Computed distance to the site's neighbours and change in volume per atom for a set of point defects in crystals that contain molybdenum

Using UPET with PET-MAD-S 1.6, I calculated the distance to the site's neighbours and change in volume per atom of 16 point defects in crystals that contain molybdenum, and these are the values.

| crystal | crystal structure | defect | mean distance to neighbours (Å) | change in volume (%) |
|---|---|---|---|---|
| ZrAlMoN3 | I4mm | 6.67% S | 2.4167 | 3.7 |
| TiMoN | I4_1md | 10% Bi | 2.4908 | 3.3 |
| W3Mo2P3C2 | P3m1 | 25% Ta | 2.4174 | 0.9 |
| HfMoN2 | P-6m2 | C-doped, cell of 36 atoms | 2.2358 | 0.4 |
| W7Mo | Pm-3 | 12.5% Pb | 2.9182 | 0.6 |
| ZrMo2 | cubic Laves | Ti-doped, cell of 24 atoms | 3.1513 | -1.3 |
| HfMo2 | cubic Laves | 25% Sc | 3.1642 | 0.5 |
| TiMo3N4 | P-6m2 | S-doped, +1.5% biaxial strain in the (0001) plane, cell of 32 atoms | 2.3478 | 1.2 |
| NaMo3Se3 | P6_3/m | K-doped, cell of 28 atoms | 3.4692 | 2.5 |
| WMo2Si6 | C222 | 12.5% Ta | 2.6272 | 0.6 |
| MoSi7C8 | R3m | 12.5% N | 1.8985 | -1.0 |
| WMoN2 | P6_3/mmc | 25% O | 2.3944 | 20.4 |
| NbMo3C2N2 | P3m1 | P-doped, +1.2% biaxial strain in the (0001) plane, cell of 32 atoms | 2.3673 | 1.5 |
| MoB4 | Immm | Cd-doped, cell of 25 atoms | 2.3405 | 6.3 |
| TaWMo2 | Cmm2 | 25% Ti | 2.7763 | -0.6 |
| Ta2AlMoN2 | P4mm | O-doped, cell of 24 atoms | 2.2591 | 0.7 |

Across these crystals, the distance to the site's neighbours shows no clear dependence on the change in volume per atom. The change in volume per atom ranges from -1.3 % for Ti-doped ZrMo2 to 20.4 % for WMoN2 with 25% O.